**Crystals that contain cadmium: mean nearest-neighbour distance and effective electron mass**

The following table gives mean nearest-neighbour distance and effective electron mass for 6 crystals that contain cadmium. The values were obtained from RPBE+D3 calculations performed with GPAW.

| crystal | structure | mean nearest-neighbour distance (Å) | electron mass (mₑ) |
|---|---|---|---|
| CdTe | zinc blende | 2.842 | 0.070 |
| CdTe | wurtzite | 2.840 | 0.074 |
| Cd4Te3S | P-43m | 2.682 | 0.075 |
| Cd2TeS | P-4m2 | 2.642 | 0.087 |
| Cd4TeS3 | P-43m | 2.597 | 0.109 |
| CdS | zinc blende | 2.546 | 0.139 |

In terms of mean nearest-neighbour distance, CdTe (zinc blende) (2.842 Å) and CdS (2.546 Å) mark the two ends of the range. The order of the entries by mean nearest-neighbour distance is that by effective electron mass, read backwards.